# Calculated volume per atom and density of crystals of two elements

The table lists the volume per atom and density of 13 crystals of two elements. The values were calculated with PBE in VASP 6.6.1. The mean atomic mass is not a calculated result. It follows from the chemical formula.

| crystal | structure | volume per atom (Å³) | mean atomic mass (u) | density (g/cm³) |
|---|---|---|---|---|
| Si3C | Pmn2_1 | 14.922 | 24.07 | 2.68 |
| ZnAl | Cm | 15.924 | 46.18 | 4.82 |
| Zn2Be | Amm2 | 12.647 | 46.59 | 6.12 |
| EuAl4 | I4/mmm | 21.070 | 51.98 | 4.10 |
| BaO2 | I4/mmm | 16.957 | 56.44 | 5.53 |
| AgF | rock salt | 15.761 | 63.43 | 6.68 |
| Cu3As | Cu3Au type | 13.229 | 66.39 | 8.33 |
| Ni3Pd | R-3m | 12.199 | 70.62 | 9.61 |
| MoGe | P2_13 | 15.630 | 84.29 | 8.96 |
| HgCl2 | I-42d | 36.663 | 90.50 | 4.10 |
| YNb | Cm | 24.541 | 90.91 | 6.15 |
| Hf2S | P6_3/mmc | 19.464 | 129.68 | 11.06 |
| In3Au | P4/mmm | 24.670 | 135.36 | 9.11 |

The lowest density is found for Si3C, with 2.68 g/cm³. The highest is found for Hf2S, with 11.06 g/cm³. Most crystals with a higher density also show a higher mean atomic mass. AgF goes against this tendency when set beside HgCl2. Its density is higher (6.68 g/cm³ against 4.10 g/cm³). Its mean atomic mass is lower (63.43 u against 90.50 u). In HgCl2, the atoms are heavier than in AgF. Even so, HgCl2 is less dense. Each of its atoms takes up 36.663 Å³, while each atom of AgF takes up 15.761 Å³. As density is mass per volume, the larger volume accounts for the difference. The comparison of Ni3Pd with YNb also runs against the tendency. The density of Ni3Pd is 9.61 g/cm³, and that of YNb is 6.15 g/cm³. The mean atomic mass of Ni3Pd, however, is lower, at 70.62 u compared with 90.91 u. The lower density of YNb compared with Ni3Pd comes from the space its atoms occupy. The volume per atom is 24.541 Å³ for YNb and 12.199 Å³ for Ni3Pd. This outweighs the heavier atoms of YNb. With a density of 8.96 g/cm³, MoGe is close to In3Au at 9.11 g/cm³. Yet the mean atomic mass of MoGe is 84.29 u, against 135.36 u for In3Au.